**Films with (11-20) faces that contain carbon: calculated ionisation energy and mean nearest-neighbour distance**

Here are the ionisation energy and mean nearest-neighbour distance I got for 13 films with (11-20) faces that contain carbon. All values were calculated in the unnamed code with PBE.

```
crystal            crystal structure                    film  ionisation energy (eV)  mean nearest-neighbour distance (Å)
In2CO(11-20)                     R3m                   3.7 Å                    5.03                                 2.11
WSi3C4(11-20)                   P3m1                   6.2 Å                    4.93                                 1.84
TaSi2SnC2(11-20)                P3m1                   6.2 Å                    4.62                                 2.01
Ge2SnPb3C2(11-20)               P3m1                   4.1 Å                    4.52                                 2.37
GeSn4C3(11-20)                   R3m                   7.5 Å                    4.52                                 2.23
Si2GeC(11-20)                   P3m1                   3.5 Å                    4.49                                 1.93
Al2TeC(11-20)                    R3m                   9.0 Å                    4.44                                 2.11
SiGe6C(11-20)                   P3m1                   9.6 Å                    4.41                                 2.26
Ge3C(11-20)                    P-6m2                   9.1 Å                    4.34                                 2.12
SiGeSn3C3(11-20)                 R3m                   3.6 Å                    4.30                                 1.93
Al8SiSnC4(11-20)                   –  7 Å, Sn at the surface                    4.13                                 2.05
SnC(11-20)                      P3m1                   3.6 Å                    4.05                                 1.86
ZrCdSeC(11-20)                  P3m1                   6.0 Å                    3.55                                 2.20
```

Plotting the ionisation energy against the mean nearest-neighbour distance for these crystals gave no clear pattern. In terms of ionisation energy, In2CO(11-20) was at the top with 5.03 eV and ZrCdSeC(11-20) at the bottom with 3.55 eV.